## Computed surface energy and band gap of films that contain selenium

In VASP, we ran PBEsol calculations on 12 films that contain selenium. The table holds the resulting surface energy and band gap.

<table>
<tr><th>crystal</th><th>crystal structure</th><th>film</th><th>surface energy (J/m²)</th><th>band gap (eV)</th></tr>
<tr><td>Mg2ZnSe2S(100)</td><td>Cmc2_1</td><td>12.3 Å</td><td>0.497</td><td>2.6</td></tr>
<tr><td>CdSe(110)</td><td>zinc blende</td><td>6.4 Å</td><td>0.367</td><td>1.5</td></tr>
<tr><td>Cd5Te3Se2(100)</td><td>I-4m2</td><td>9.0 Å</td><td>0.279</td><td>1.2</td></tr>
<tr><td>ZnHgSe2(11-20)</td><td>P3m1</td><td>8.3 Å</td><td>0.195</td><td>1.2</td></tr>
<tr><td>PbSe(110)</td><td>rock salt</td><td>17.5 Å</td><td>0.419</td><td>0.6</td></tr>
<tr><td>Hg5Te3Se2(11-20)</td><td>R3m</td><td>9.0 Å</td><td>0.154</td><td>0.6</td></tr>
<tr><td>ZrHfSe4(100)</td><td>I-4m2</td><td>10.5 Å</td><td>0.302</td><td>0.5</td></tr>
<tr><td>Sn3Te2Se(11-20)</td><td>P-3m1</td><td>8.7 Å</td><td>0.332</td><td>0.4</td></tr>
<tr><td>LiCoSeO(11-20)</td><td>R3m</td><td>6.3 Å</td><td>0.770</td><td>0.0</td></tr>
<tr><td>ScSe(001)</td><td>rock salt</td><td>10.8 Å</td><td>0.417</td><td>0.0</td></tr>
<tr><td>PdSe2(001)</td><td>Pa-3</td><td>12.4 Å</td><td>0.345</td><td>0.0</td></tr>
<tr><td>TlAuSe2(100)</td><td>I-4m2</td><td>5.5 Å</td><td>0.197</td><td>0.0</td></tr>
</table>

Of all crystals in the table, LiCoSeO(11-20) has the highest surface energy (0.770 J/m²), and Hg5Te3Se2(11-20) has the lowest surface energy (0.154 J/m²). The surface energy and the band gap vary here without any evident relation to each other. Compare ZnHgSe2(11-20) and TlAuSe2(100). Their surface energy is almost equal, at 0.195 J/m² and 0.197 J/m², while the band gap is 1.2 eV for ZnHgSe2(11-20) and 0.0 eV for TlAuSe2(100).